Table of volumes per atom for crystals of three elements

Listed here are volumes per atom for 16 crystals of three elements. The values were obtained from calculations with LDA in CP2K. The mean atomic mass is not a calculated result. It follows directly from the chemical formula.

<table>
<tr><th>crystal</th><th>volume per atom (Å³)</th><th>mean atomic mass (u)</th></tr>
<tr><td>Mo2TeSe3 (P3m1)</td><td>20.863</td><td>93</td></tr>
<tr><td>NaNO2 (Imm2)</td><td>12.207</td><td>17</td></tr>
<tr><td>ZrSn3Te8 (R-3m)</td><td>30.863</td><td>122</td></tr>
<tr><td>YNi4B (P6/mmm)</td><td>11.566</td><td>56</td></tr>
<tr><td>Cd3TeS2 (Cmc2_1)</td><td>27.102</td><td>88</td></tr>
<tr><td>Ge2TeS (P4/mmm)</td><td>22.249</td><td>76</td></tr>
<tr><td>ScAl3O6 (Cm)</td><td>9.345</td><td>22</td></tr>
<tr><td>SiSnC2 (P3m1)</td><td>12.611</td><td>43</td></tr>
<tr><td>Cd6Te5Se (Cm)</td><td>32.516</td><td>116</td></tr>
<tr><td>TiSnC2 (R-3m)</td><td>11.201</td><td>48</td></tr>
<tr><td>SiSnC (Cm)</td><td>16.075</td><td>53</td></tr>
<tr><td>Ge2SiN4 (Pm)</td><td>11.324</td><td>33</td></tr>
<tr><td>ZrSnS4 (P3m1)</td><td>21.431</td><td>56</td></tr>
<tr><td>MgZnSe2 (Fd-3m)</td><td>19.076</td><td>62</td></tr>
<tr><td>GaAgTe2 (P-42_1m)</td><td>24.987</td><td>108</td></tr>
<tr><td>GaInTe2 (I4/mcm)</td><td>28.143</td><td>110</td></tr>
</table>

Crystals with a higher mean atomic mass mostly have a larger volume per atom as well. An exception is seen for TiSnC2 and NaNO2: TiSnC2 has the higher mean atomic mass of the two (48 u against 17 u), yet its volume per atom is smaller (11.201 Å³ against 12.207 Å³).